Formation energy, maximum zone-centre phonon frequency without LO shift and shear modulus for a set of crystals of three elements

The table below lists the formation energy, maximum zone-centre phonon frequency without LO shift and shear modulus of 13 crystals of three elements, all calculated with MACE-MPA-0 in MACE 0.3.16.

```
crystal   structure  formation energy (eV/atom)  max. phonon at Γ, no LO shift (cm⁻¹)  shear modulus (GPa)
Hf4TiO10       C2/m                       -3.50                                654.04                  106
InCuO2         R-3m                       -1.28                                580.79                   32
LiAgO        P4/mmm                       -1.03                                513.32                   43
Ca2SO          Pmma                       -2.31                                355.63                   31
MgZn5S6          R3                       -0.91                                329.69                   28
Nb2AlCo       F-43m                       -0.02                                296.10                   12
K3PCl6        Fm-3m                       -1.43                                280.00                    5
Pb2SO          R-3m                       -0.74                                265.15                    9
CdHg2S3        Imm2                       -0.30                                253.59                   15
Co2Ni2Cu       Immm                        0.03                                251.75                   92
CdHg4S5       I-4m2                       -0.24                                251.38                   15
CaMn2Se4     spinel                       -0.77                                242.38                    6
ThZnIr        P-62m                       -0.75                                156.41                   39
```

The highest formation energy in the table belongs to Co2Ni2Cu (0.03 eV/atom), the lowest to Hf4TiO10 (-3.50 eV/atom). If the crystals are compared in pairs, the one with the higher formation energy mostly has the lower maximum zone-centre phonon frequency without LO shift. The trend does not hold for Nb2AlCo and CaMn2Se4. With -0.02 eV/atom, Nb2AlCo has the higher formation energy (against -0.77 eV/atom for CaMn2Se4), but its maximum zone-centre phonon frequency without LO shift is higher: 296.10 cm⁻¹ against 242.38 cm⁻¹. The 5 crystals that contain oxygen have a mean formation energy of -1.77 eV/atom, compared with -0.55 eV/atom for the rest.